Table of volume per atom, maximum zone-centre phonon frequency without LO shift and formation energy for crystals that contain platinum

Quantum ESPRESSO 7.5 was used with rev-vdW-DF2 to calculate the volume per atom, maximum zone-centre phonon frequency without LO shift and formation energy of the 6 crystals that contain platinum tabulated below.

```
crystal	volume per atom (Å³)	max. phonon at Γ, no LO shift (cm⁻¹)	formation energy (eV/atom)
HfPtSe2S2 (Cm)	21.933	355.10	-0.921
TiPtSe2S2 (Cm)	20.278	402.24	-0.827
PtSnSe2S2 (Cm)	22.542	300.83	-0.424
PtSe2 (CdI2 type)	20.620	211.66	-0.375
PtTe2 (CdI2 type)	25.182	170.29	-0.338
PtSiSnC (R3m)	15.408	754.58	0.026
```

There is a broad tendency for a larger volume per atom to go with a lower maximum zone-centre phonon frequency without LO shift. One counter-example is HfPtSe2S2, whose volume per atom of 21.933 Å³ is larger than the 20.620 Å³ of PtSe2. Even so, its maximum zone-centre phonon frequency without LO shift is higher, at 355.10 cm⁻¹ compared with 211.66 cm⁻¹. The highest maximum zone-centre phonon frequency without LO shift in the table belongs to PtSiSnC (754.58 cm⁻¹), and the lowest to PtTe2 (170.29 cm⁻¹).